### Computed lattice parameter a and lattice parameter b for a set of crystals of space group I2_12_12_1

For 12 crystals of space group I2_12_12_1, the lattice parameter a and lattice parameter b were calculated with SevenNet-0, using SevenNet 0.13.0. The table collects the results.

\begin{tabular}{lrr}
\hline
crystal & a (Å) & b (Å) \\
\hline
GaInAsN & 5.384 & 5.44 \\
GaCuSeS & 5.481 & 5.52 \\
AlGaAsP & 5.624 & 5.62 \\
LiGaSeS & 5.693 & 5.83 \\
InCuSeS & 5.712 & 5.69 \\
MgGeAsP & 5.799 & 5.93 \\
GaInAsP & 5.862 & 5.83 \\
GaAgSeS & 5.865 & 5.97 \\
SnSeS & 5.985 & 6.26 \\
InAgSeS & 6.028 & 6.09 \\
ZnSnSbAs & 6.044 & 6.10 \\
GaInSbAs & 6.187 & 6.20 \\
\hline
\end{tabular}

In general, the lattice parameter a is larger where the lattice parameter b is larger, though not in every case. The tendency does not hold for SnSeS and ZnSnSbAs. The lattice parameter b of SnSeS is larger (6.26 Å against 6.10 Å), but its lattice parameter a is smaller (5.985 Å against 6.044 Å). The lattice parameter a ranges from 5.384 Å for GaInAsN to 6.187 Å for GaInSbAs.